GPAW calculations at the r2SCAN level supplied the minimum direct gaps of the 12 crystals that contain aluminium collected here. Before these calculations, the crystal structures were relaxed with PBEsol. The mean atomic mass column is read off the formula, not computed in the runs.

```json
[
  {"crystal": "LiAlO2 (P4_12_12)", "minimum direct gap (eV)": 5.46, "mean atomic mass (u)": 16.5},
  {"crystal": "ScAl3O6 (Cm)", "minimum direct gap (eV)": 4.23, "mean atomic mass (u)": 22.2},
  {"crystal": "GaAlN2 (Pmn2_1)", "minimum direct gap (eV)": 3.59, "mean atomic mass (u)": 31.2},
  {"crystal": "AlGaO3 (Pmn2_1)", "minimum direct gap (eV)": 3.21, "mean atomic mass (u)": 28.9},
  {"crystal": "YAl2GaN4 (P-42m)", "minimum direct gap (eV)": 3.10, "mean atomic mass (u)": 33.6},
  {"crystal": "Al2GaBiO6 (Pm)", "minimum direct gap (eV)": 3.09, "mean atomic mass (u)": 42.9},
  {"crystal": "AlInO3 (R-3c)", "minimum direct gap (eV)": 2.79, "mean atomic mass (u)": 38.0},
  {"crystal": "Al2InP3 (P3m1)", "minimum direct gap (eV)": 2.47, "mean atomic mass (u)": 43.6},
  {"crystal": "AlGa2P3 (Cm)", "minimum direct gap (eV)": 2.00, "mean atomic mass (u)": 43.2},
  {"crystal": "AlGaInP3 (Imm2)", "minimum direct gap (eV)": 1.90, "mean atomic mass (u)": 50.7},
  {"crystal": "AlAgAs2P2 (C2)", "minimum direct gap (eV)": 1.46, "mean atomic mass (u)": 57.8},
  {"crystal": "Al3P2N (I-4m2)", "minimum direct gap (eV)": 1.30, "mean atomic mass (u)": 26.2}
]
```

At the top stands LiAlO2, whose minimum direct gap of 5.46 eV is the largest in the table. At the other end lies Al3P2N, at 1.30 eV. As a rule, though not without exceptions, the mean atomic mass is lower where the minimum direct gap is larger.

Al2GaBiO6 and Al3P2N do not fit the pattern. The minimum direct gap of Al2GaBiO6, 3.09 eV, is larger than that of Al3P2N, 1.30 eV, but its mean atomic mass is higher: 42.9 u versus 26.2 u. The 5 crystals that contain phosphorus have a mean minimum direct gap of 1.83 eV, against 3.64 eV for the rest.